Transverse speed of sound and elastic constant C12 across crystals that contain aluminium

Here are 18 crystals that contain aluminium with their transverse speed of sound and elastic constant C12. These values come from PET-MAD-S 1.6+D3(BJ) calculations run in UPET 0.3.1.

| crystal | transverse speed of sound (km/s) | C12 (GPa) |
|---|---|---|
| AlIn4Sb5 (R3m) | 2.0 | 31.14 |
| AlGa3TlSb5 (R3m) | 2.0 | 30.75 |
| InAlSb2 (P-4m2) | 2.1 | 23.34 |
| AlGa4Sb5 (R3m) | 2.3 | 32.70 |
| AlGa3TlAs5 (R3m) | 2.5 | 37.49 |
| AlSb (wurtzite) | 2.5 | 38.92 |
| Al3GaBiAs3 (R3m) | 2.6 | 39.23 |
| AlGa4As5 (R3m) | 2.9 | 39.26 |
| AlGa2As3 (P3m1) | 2.9 | 41.10 |
| AlInS3 (R32) | 3.2 | 76.53 |
| AlAs (zinc blende) | 3.3 | 52.57 |
| ZnAlPS (R3m) | 3.6 | 50.36 |
| Al2AsP (R3m) | 3.8 | 46.31 |
| VAlC2 (R3m) | 4.3 | 138.48 |
| AlGa2N3 (P3m1) | 4.7 | 117.69 |
| ScAl2InN4 (R-3m) | 5.3 | 134.99 |
| Sc2AlN3 (P-3m1) | 6.3 | 114.18 |
| AlBPN (P3m1) | 6.3 | 73.27 |

The mean transverse speed of sound is 5.7 km/s for the 4 crystals that contain nitrogen and 2.9 km/s for all the others. There is a general tendency for the transverse speed of sound to be higher when the elastic constant C12 is higher, but it is a tendency, not a strict rule. Compare VAlC2 with AlBPN. Although VAlC2 has the higher elastic constant C12, 138.48 GPa against 73.27 GPa, its transverse speed of sound of 4.3 km/s is lower than that of AlBPN, 6.3 km/s. A further case is AlInS3 against Al2AsP. With 76.53 GPa against 46.31 GPa, AlInS3 has the higher elastic constant C12, but its transverse speed of sound is lower: 3.2 km/s against 3.8 km/s.